# Shear modulus, longitudinal speed of sound and volume per atom of crystals of space group Pm-3m

12 crystals of space group Pm-3m listed. Their shear modulus, longitudinal speed of sound and volume per atom were calculated with PBEsol, run in VASP 6.6.1.

| crystal | shear modulus (GPa) | longitudinal speed of sound (km/s) | volume per atom (Å³) |
|---|---|---|---|
| Ti3VN4 | 202.78 | 10.1 | 9.104 |
| CaMg3O4 | 106.13 | 9.1 | 10.643 |
| LuTi3N4 | 184.24 | 8.2 | 10.207 |
| CaMg3S4 | 49.35 | 7.2 | 18.797 |
| Mg3GaC | 46.53 | 6.5 | 16.727 |
| Sc4SbAs3 | 49.83 | 5.4 | 21.093 |
| CaMg3Se4 | 40.08 | 5.3 | 21.679 |
| Sr3SnO | 39.19 | 4.5 | 26.529 |
| BaPb3Se4 | 24.82 | 3.3 | 30.186 |
| SnPb3Te4 | 28.02 | 3.2 | 32.827 |
| K3AuO | 12.66 | 3.1 | 28.203 |
| Cs3RbCl4 | 7.04 | 2.7 | 39.799 |

For shear modulus, Ti3VN4 is at the top with 202.78 GPa and Cs3RbCl4 at the bottom with 7.04 GPa. Longitudinal speed of sound and shear modulus tend to rise together here. There are exceptions. CaMg3O4 and LuTi3N4 go against this. Longitudinal speed of sound: 9.1 km/s for CaMg3O4, 8.2 km/s for LuTi3N4. Shear modulus: 106.13 GPa for CaMg3O4, 184.24 GPa for LuTi3N4. So CaMg3O4 has the higher longitudinal speed of sound but the lower shear modulus. Down the group, shear modulus goes down every step: CaMg3O4 106.13 GPa, CaMg3S4 49.35 GPa, CaMg3Se4 40.08 GPa.